**Results for point defects in crystals that contain calcium: substitution energy and change in volume per atom**

Calculations with MACE-MPA-0 in MACE gave the substitution energy and change in volume per atom of 10 point defects in crystals that contain calcium. These values are collected in the table.

| crystal | crystal structure | defect | substitution energy (eV) | change in volume (%) |
|---|---|---|---|---|
| CaBe2Ge2 | P4/nmm | Hf-doped, cell of 40 atoms | 1.30 | -1.803 |
| CaS | zinc blende | Se-doped, cell of 32 atoms | 0.21 | 0.982 |
| CaMgF4 | P4/mmm | Na-doped, cell of 24 atoms | 5.42 | 0.434 |
| Ca3TeC | Pm-3m | I-doped, cell of 35 atoms | 1.35 | 1.334 |
| BaSrCa2Sn2 | Pmn2_1 | K-doped, cell of 24 atoms | 1.20 | 1.831 |
| CaSiO3 | P-1 | B-doped, cell of 30 atoms | 3.29 | -2.427 |
| CaFe2As2 | I4/mmm | Co-doped, cell of 25 atoms | -0.31 | 0.176 |
| CaCu2O3 | Pmmn | Sc-doped, cell of 48 atoms | -1.68 | -1.621 |
| CaSi2 | R-3m | Cd-doped, cell of 24 atoms | 2.02 | -0.458 |
| CaCdF4 | R-3m | In-doped, cell of 24 atoms | 5.28 | -0.280 |

In substitution energy, Na-doped CaMgF4 leads the table with 5.42 eV. Sc-doped CaCu2O3 comes last with -1.68 eV. The substitution energy and the change in volume per atom are not clearly related here.

Defect energies refer to exchange of atoms with the pure elements. The defects are neutral.